Computed density, mean nearest-neighbour distance, band gap and lattice parameter c across crystals of space group Fmmm that contain carbon

For 6 crystals of space group Fmmm that contain carbon, we calculated density, mean nearest-neighbour distance, band gap and lattice parameter c with PBEsol, using VASP. The results are given in the following table.

| crystal | density (g/cm³) | mean nearest-neighbour distance (Å) | band gap (eV) | c (Å) |
|---|---|---|---|---|
| Ca7MgC16 | 2.111 | 1.65 | 1.639 | 12.434 |
| Ti4Si3C | 4.449 | 2.49 | 0.000 | 8.650 |
| Zr2CN | 7.039 | 2.29 | 0.000 | 13.065 |
| SiC | 2.957 | 1.73 | 0.000 | 9.355 |
| Ca5Mg3C16 | 2.105 | 1.62 | 1.685 | 12.471 |
| Ca3Mg5C16 | 2.106 | 1.60 | 1.663 | 12.167 |

The mean band gap is 0.000 eV for the crystals outside the group of 3 that contain calcium, and 1.662 eV within that group. The density and the band gap tend to move in opposite directions: a higher density usually comes with a smaller band gap. Measured band gaps are usually larger than those calculated with PBEsol.